**Results for films with (0001) faces, minimum direct gap, mean nearest-neighbour distance, electron affinity and ionisation energy**

This log entry collects the minimum direct gap, mean nearest-neighbour distance, electron affinity and ionisation energy of 13 films with (0001) faces, calculated at the r2SCAN level in VASP.

| crystal | crystal structure | film | minimum direct gap (eV) | mean nearest-neighbour distance (Å) | electron affinity (eV) | ionisation energy (eV) |
|---|---|---|---|---|---|---|
| SiO2(0001) | P3_221 | 7.3 Å | 4.366 | 1.577 | 4.45 | 8.774 |
| Si3N4(0001) | P6_3/m | 7.3 Å | 2.373 | 1.673 | 3.58 | 5.949 |
| B6P(0001) | R-3m | 7.9 Å | 1.509 | 1.725 | 4.22 | 5.689 |
| Ge3N4(0001) | P6_3/m | 7.7 Å | 1.149 | 1.794 | 5.03 | 6.176 |
| MgSiO3(0001) | R-3 | 9.1 Å | 4.708 | 1.804 | 0.65 | 5.204 |
| SnO2(0001) | P3_221 | 6.3 Å | 1.957 | 1.974 | 6.18 | 8.032 |
| Sn3N4(0001) | P6_3/m | 8.6 Å | 0.315 | 2.009 | 5.60 | 5.918 |
| In2O3(0001) | R-3c | 7.3 Å | 2.086 | 2.067 | 4.64 | 6.730 |
| ScInO3(0001) | R-3 | 19.1 Å | 3.502 | 2.073 | 2.88 | 6.378 |
| LuOF(0001) | R-3m | 12.4 Å | 5.364 | 2.261 | 1.70 | 6.757 |
| LaOF(0001) | R-3m | 6.7 Å | 5.074 | 2.425 | 1.08 | 5.780 |
| Zr2HfS6(0001) | P-3m1 | 8.7 Å | 0.975 | 2.565 | 4.71 | 5.686 |
| LaCl3(0001) | P6_3/m | 8.7 Å | 4.352 | 2.811 | 3.13 | 7.453 |

Plotted against each other, mean nearest-neighbour distance and electron affinity scatter without a clear trend in this set.